Crystals of two elements: volume per atom and band gap

Calculations with HSE06 in VASP supplied the volume per atom and band gap shown for the 12 crystals of two elements in this table. Unlike the other columns, the mean atomic mass comes from the formula alone and not from the calculations.

| crystal | volume per atom (Å³) | mean atomic mass (u) | band gap (eV) |
|---|---|---|---|
| Al3Pt2 (P-3m1) | 15.892 | 94 | 0.0 |
| Ga6Mo (Fm-3m) | 16.923 | 73 | 0.0 |
| Al2Cu (I4/mcm) | 14.753 | 39 | 0.0 |
| SrPb2 (CdI2 type) | 35.131 | 167 | 0.0 |
| PtMo3 (Pm-3n) | 15.260 | 121 | 0.0 |
| Be2Ge (antifluorite) | 12.805 | 30 | 0.0 |
| MnSe (zinc blende) | 26.481 | 67 | 1.6 |
| WO3 (P4/nmm) | 13.890 | 58 | 1.7 |
| SnO2 (fluorite) | 10.756 | 50 | 1.8 |
| Rb2O (antifluorite) | 26.037 | 62 | 2.6 |
| BaS (NiAs type) | 32.317 | 85 | 2.9 |
| TiO2 (rutile) | 10.319 | 27 | 3.4 |

The mean atomic mass and the volume per atom move largely in step, and a larger volume per atom is found mostly among the crystals whose mean atomic mass is higher. Compare PtMo3 with MnSe. The former has the higher mean atomic mass, 121 u against 67 u, but its volume per atom is smaller, 15.260 Å³ against 26.481 Å³.

The same pattern is broken again by Al3Pt2 and Rb2O. Here Al3Pt2 shows the higher mean atomic mass (94 u, while Rb2O has 62 u), and still the volume per atom of Al3Pt2, 15.892 Å³, is smaller than the 26.037 Å³ of Rb2O. Of the crystals in the table, SrPb2 has the largest volume per atom, at 35.131 Å³, and TiO2 has the smallest, at 10.319 Å³.